The values in this table were calculated, not taken from elsewhere: density and lattice parameter a for 8 crystals of space group P4/mmm that contain hydrogen, from PET-OMat-S+D3(BJ) runs in UPET. I took the mean atomic mass directly from the formula, as it did not come out of the calculations.

| crystal | density (g/cm³) | a (Å) | mean atomic mass (u) |
|---|---|---|---|
| K4NiPtH4 | 3.60 | 4.01 | 41 |
| Cs3HI2 | 3.31 | 5.24 | 109 |
| Rb3HI2 | 3.01 | 4.98 | 85 |
| Rb5PH2 | 2.57 | 5.59 | 58 |
| K2SrH2Br2 | 2.49 | 4.68 | 47 |
| RbKH2 | 2.18 | 4.08 | 32 |
| Na5PH2 | 1.49 | 4.58 | 18 |
| Li5PH2 | 1.14 | 3.84 | 8 |

There was a general tendency for a larger lattice parameter a to go with a higher mean atomic mass. One exception was Na5PH2: its lattice parameter a was larger than that of K4NiPtH4 (4.58 Å against 4.01 Å), yet its mean atomic mass was lower (18 u against 41 u). Taking only the 3 crystals that contain potassium, I got a mean lattice parameter a of 4.26 Å. The others gave a mean of 4.85 Å.